A table of minimum direct gap and birefringence for crystals of space group P3m1

The table lists minimum direct gap and birefringence for 6 crystals of space group P3m1. All values were obtained from LDA calculations in Quantum ESPRESSO 7.5. Prior to these calculations, the geometries were relaxed using PBEsol.

| crystal | minimum direct gap (eV) | birefringence, extraordinary less ordinary index |
|---|---|---|
| GaAlN2 | 2.9 | 0.036 |
| ScAlInN3 | 2.1 | -0.009 |
| ScAl3N4 | 2.9 | -0.009 |
| GeC5 | 2.6 | 0.024 |
| LaYO3 | 4.3 | -0.038 |
| GaBN2 | 3.4 | 0.091 |

The largest minimum direct gap in the table belongs to LaYO3 (4.3 eV), the smallest to ScAlInN3 (2.1 eV). Across these crystals, minimum direct gap does not follow birefringence in any evident way.